Crystals of space group Amm2 that contain tin: formation energy and band gap

Listed below are 7 crystals of space group Amm2 that contain tin with their formation energy and band gap, as computed with LDA in GPAW 26.7.0. Values of the mean atomic mass were not calculated but follow from the composition stated in the formula.

```
crystal,formation energy (eV/atom),mean atomic mass (u),band gap (eV)
SrHf2SnO6,-3.234,65.9,3.4
TiSnO3,-2.584,42.9,1.0
WSnO5,-2.133,54.6,0.0
SnH5CBr3N2,-0.661,33.6,0.5
SnH5CI3N2,-0.573,45.4,0.3
In3Au2Pd2Sn,-0.367,133.7,0.0
TiNiSn,-0.228,75.1,0.0
```

A higher formation energy tends to accompany a smaller band gap, though not in every case. Although SnH5CI3N2 has a higher formation energy than WSnO5 (−0.573 eV/atom and −2.133 eV/atom), its band gap of 0.3 eV is larger than the 0.0 eV of WSnO5.